In this section we look at 8 crystals of space group P-4m2, whose density and volume per atom were calculated with revPBE+D3(BJ) in CP2K 2026.2 and are given in the table below. Only the mean atomic mass stands apart from the calculated values, because it is determined by the formula.

| crystal | density (g/cm³) | mean atomic mass (u) | volume per atom (Å³) |
|---|---|---|---|
| Al2AsN | 3.911 | 36 | 15.169 |
| GaAlN2 | 4.791 | 31 | 10.807 |
| Ba3Ca3AlBiO2 | 4.823 | 80 | 27.552 |
| AlBSb2 | 5.114 | 70 | 22.837 |
| Ba3Ca3InBiO2 | 5.243 | 89 | 28.127 |
| Ga2AsN | 5.749 | 57 | 16.491 |
| In2AsN | 6.164 | 80 | 21.456 |
| HgZnTe2 | 6.931 | 130 | 31.217 |

- In the table, HgZnTe2 has the highest density and Al2AsN the lowest, with values of 6.931 g/cm³ and 3.911 g/cm³ respectively.
- The table suggests that the mean atomic mass generally follows the density: crystals whose density is higher mostly have a mean atomic mass that is higher too.
- The tendency does not hold for Ga2AsN and Ba3Ca3AlBiO2. With a higher density (5.749 g/cm³ against 4.823 g/cm³), Ga2AsN still has a lower mean atomic mass (57 u against 80 u).
- The lower density of Ba3Ca3AlBiO2 compared with Ga2AsN comes entirely from the room its atoms occupy, a volume per atom of 27.552 Å³ against 16.491 Å³. This more than offsets the heavier atoms of Ba3Ca3AlBiO2, as density is mean atomic mass over volume per atom.
- The 4 crystals that contain aluminium have a mean density of 4.660 g/cm³, while the remaining ones average 6.022 g/cm³.
- In the series Al2AsN 3.911 g/cm³, Ga2AsN 5.749 g/cm³, In2AsN 6.164 g/cm³, only one element changes, moving down a group of the periodic table, and the density rises at every step.